**A table of elastic constant C11 and Debye temperature for crystals that contain gallium**

The table below collects the elastic constant C11 and Debye temperature of 17 crystals that contain gallium, all of them calculated with PBEsol in the unnamed plane-wave code.

```json
[
  {"crystal": "Al4GaB7N12 (P3m1)", "C11 (GPa)": 496.49, "elastic Debye temperature (K)": 1117},
  {"crystal": "ZnGa2O4 (spinel)", "C11 (GPa)": 256.94, "elastic Debye temperature (K)": 557},
  {"crystal": "Ga2InN3 (P6_3mc)", "C11 (GPa)": 274.37, "elastic Debye temperature (K)": 502},
  {"crystal": "Al4GaIr5 (P4/mmm)", "C11 (GPa)": 329.27, "elastic Debye temperature (K)": 365},
  {"crystal": "ZnGaCuIr (I-4m2)", "C11 (GPa)": 236.41, "elastic Debye temperature (K)": 311},
  {"crystal": "AlGaInAs3 (P3m1)", "C11 (GPa)": 116.19, "elastic Debye temperature (K)": 304},
  {"crystal": "Ga3CuP2Te2 (P-4m2)", "C11 (GPa)": 124.18, "elastic Debye temperature (K)": 303},
  {"crystal": "AlGa2In2As5 (R3m)", "C11 (GPa)": 111.69, "elastic Debye temperature (K)": 289},
  {"crystal": "Ga2GeTe (I-42d)", "C11 (GPa)": 79.06, "elastic Debye temperature (K)": 264},
  {"crystal": "GaIn2As3 (P3m1)", "C11 (GPa)": 102.27, "elastic Debye temperature (K)": 259},
  {"crystal": "CaLiGa (P-6m2)", "C11 (GPa)": 61.01, "elastic Debye temperature (K)": 255},
  {"crystal": "Mg2GaCuSe4 (I-42m)", "C11 (GPa)": 72.10, "elastic Debye temperature (K)": 248},
  {"crystal": "GaNi4Ge3 (Im-3m)", "C11 (GPa)": 185.05, "elastic Debye temperature (K)": 246},
  {"crystal": "GaIn5As6 (P31m)", "C11 (GPa)": 96.48, "elastic Debye temperature (K)": 245},
  {"crystal": "LiGaSe2 (I-42d)", "C11 (GPa)": 54.12, "elastic Debye temperature (K)": 235},
  {"crystal": "MgGa2Te4 (I-4)", "C11 (GPa)": 40.96, "elastic Debye temperature (K)": 184},
  {"crystal": "ZnGaAu (half-Heusler)", "C11 (GPa)": 104.45, "elastic Debye temperature (K)": 131}
]
```

The highest Debye temperature in the table belongs to Al4GaB7N12 and the lowest to ZnGaAu, the two values being 1117 K and 131 K. Comparing the elastic constant C11 with the Debye temperature, one finds that the two mostly rise together, a higher elastic constant C11 going with a higher Debye temperature in most of the table. Compare ZnGaAu and CaLiGa. Although the elastic constant C11 of ZnGaAu is higher (104.45 GPa against 61.01 GPa), its Debye temperature (131 K) is lower than the 255 K of CaLiGa.